The table below gives the volume per atom, Young's modulus and formation energy for 16 crystals of three elements, all of them calculated with MACE-MPA-0 in MACE.

```
crystal	structure	volume per atom (Å³)	Young's modulus (GPa)	formation energy (eV/atom)
CdPb3Te4	R-3m	33.594	40	-0.400
MgCd3O4	P3m1	15.837	62	-1.514
GaTlP2	R3m	24.167	65	-0.072
Zn4BeSe5	I-4	22.373	76	-0.735
Ta2Nb4O15	Cm	13.414	84	-2.767
Ba3Ga2O6	I4/mmm	16.077	112	-2.422
YGa5N6	Cm	12.562	130	-0.615
Ga12Co3Ir	Amm2	16.248	132	-0.298
Hf2AlPt	Pmmm	18.371	132	-0.652
Mg5HgO6	C2/m	10.561	177	-2.324
YCoIr4	Cmmm	16.743	208	-0.269
MnFe4Co2	Fmm2	11.555	215	0.020
IrSnO4	Cmmm	11.962	218	-1.292
Si2Bi2O7	Fd-3m	11.171	229	-2.023
TaV2N3	P-6m2	9.532	262	-0.963
Zr4CN3	Pmmm	12.388	390	-1.579
```

In this set, the volume per atom is largest for CdPb3Te4 and smallest for TaV2N3, at 33.594 Å³ and 9.532 Å³ respectively. The Young's modulus and the volume per atom broadly run against each other in this table. A higher Young's modulus usually comes with a smaller volume per atom. An exception is Hf2AlPt: its Young's modulus of 132 GPa is higher than that of MgCd3O4 (62 GPa), but its volume per atom is larger, 18.371 Å³ compared with 15.837 Å³. A further exception is found for YCoIr4 and Ta2Nb4O15: YCoIr4 has the higher Young's modulus (208 GPa against 84 GPa), yet its volume per atom of 16.743 Å³ is larger than the 13.414 Å³ of Ta2Nb4O15. The 3 crystals that contain nitrogen have a mean volume per atom of 11.494 Å³, compared with 17.083 Å³ for the remaining ones.